## Calculated maximum atomic spin moment and distance to the site's neighbours for palladium-doped crystals

For 15 palladium-doped crystals the calculated maximum atomic spin moment and distance to the site's neighbours are given below. The calculations used PBE and were run in VASP 6.6.1.

```
crystal,crystal structure,defect,max. spin moment of an atom (μB),mean distance to neighbours (Å)
Fe3Co2Ni,P4/mmm,"Pd-doped, cell of 24 atoms",2.75,2.60
Fe6NiPt,Fm-3m,"Pd-doped, cell of 32 atoms",2.70,2.66
FeNiB,Amm2,"Pd-doped, cell of 24 atoms",2.08,2.54
Co3Ir,P6_3/mmc,"Pd-doped, cell of 24 atoms",1.64,2.59
Ti3NiCu2S8,R-3m,"Pd-doped, cell of 28 atoms",0.88,2.35
Ni7Pt,Fm-3m,"Pd-doped, cell of 32 atoms",0.77,2.60
Li2HfWO6,R3,"Pd-doped, cell of 40 atoms",0.76,2.23
Li2TaNbO6,R3,"Pd-doped, cell of 40 atoms",0.74,2.35
Ni3Pt,Cu3Au type,"Pd-doped, cell of 32 atoms",0.70,2.59
Ni,fcc,"Pd-doped, cell of 27 atoms",0.67,2.54
AlNiCuRu,F-43m,"Pd-doped, cell of 32 atoms",0.50,2.63
Ni23B6,Fm-3m,"Pd-doped, cell of 29 atoms",0.46,2.48
RbHfCuN2,P-4m2,"Pd-doped, cell of 30 atoms",0.28,2.26
AlCo,CsCl type,"Pd-doped, cell of 32 atoms",0.23,2.55
NiMoSi,half-Heusler,"Pd-doped, cell of 24 atoms",0.00,2.65
```

Sorting by maximum atomic spin moment does not bring the distances to the site's neighbours into any recognisable order. The maximum atomic spin moment is largest for Pd-doped Fe3Co2Ni, with 2.75 μB, and smallest for Pd-doped NiMoSi, with 0.00 μB.